# Calculated mean nearest-neighbour distance and density across crystals of space group P3m1

The values of mean nearest-neighbour distance and density in the table come from PET-MAD-S 1.6 calculations in UPET 0.3.1 on 15 crystals of space group P3m1. The column for mean atomic mass follows directly from each formula and involves no calculation of the crystal.

```json
[
  {"crystal": "HfMo5CN5", "mean nearest-neighbour distance (Å)": 2.19, "mean atomic mass (u)": 61.7, "density (g/cm³)": 9.8},
  {"crystal": "CuPdSnSb", "mean nearest-neighbour distance (Å)": 2.68, "mean atomic mass (u)": 102.6, "density (g/cm³)": 8.7},
  {"crystal": "VInC2", "mean nearest-neighbour distance (Å)": 1.99, "mean atomic mass (u)": 47.4, "density (g/cm³)": 5.7},
  {"crystal": "AlGa5N6", "mean nearest-neighbour distance (Å)": 1.93, "mean atomic mass (u)": 38.3, "density (g/cm³)": 5.7},
  {"crystal": "Ga2In4Sb3As3", "mean nearest-neighbour distance (Å)": 2.64, "mean atomic mass (u)": 99.1, "density (g/cm³)": 5.5},
  {"crystal": "Zn5CdTe5S", "mean nearest-neighbour distance (Å)": 2.59, "mean atomic mass (u)": 92.4, "density (g/cm³)": 5.5},
  {"crystal": "SiSnC2", "mean nearest-neighbour distance (Å)": 1.98, "mean atomic mass (u)": 42.7, "density (g/cm³)": 5.4},
  {"crystal": "AlGaIn4As6", "mean nearest-neighbour distance (Å)": 2.55, "mean atomic mass (u)": 83.8, "density (g/cm³)": 5.2},
  {"crystal": "Al3CuAg", "mean nearest-neighbour distance (Å)": 2.52, "mean atomic mass (u)": 50.5, "density (g/cm³)": 5.2},
  {"crystal": "Ga8Sb3As2P3", "mean nearest-neighbour distance (Å)": 2.45, "mean atomic mass (u)": 72.9, "density (g/cm³)": 5.0},
  {"crystal": "Si3GeSnC3", "mean nearest-neighbour distance (Å)": 1.95, "mean atomic mass (u)": 39.0, "density (g/cm³)": 4.6},
  {"crystal": "MgCd5S6", "mean nearest-neighbour distance (Å)": 2.52, "mean atomic mass (u)": 64.9, "density (g/cm³)": 4.3},
  {"crystal": "AlIn3P4", "mean nearest-neighbour distance (Å)": 2.48, "mean atomic mass (u)": 61.9, "density (g/cm³)": 4.2},
  {"crystal": "AlGa2In3P6", "mean nearest-neighbour distance (Å)": 2.43, "mean atomic mass (u)": 58.1, "density (g/cm³)": 4.2},
  {"crystal": "TiSi7C8", "mean nearest-neighbour distance (Å)": 1.89, "mean atomic mass (u)": 21.3, "density (g/cm³)": 3.3}
]
```

Crystals with a higher mean atomic mass mostly have a larger mean nearest-neighbour distance as well. An exception is Ga8Sb3As2P3, whose mean atomic mass of 72.9 u is higher than that of Al3CuAg (50.5 u), while its mean nearest-neighbour distance, 2.45 Å, is smaller than that of Al3CuAg, 2.52 Å. At 2.68 Å, the mean nearest-neighbour distance of CuPdSnSb exceeds that of every other crystal here, and at 1.89 Å, the mean nearest-neighbour distance of TiSi7C8 falls below all the rest.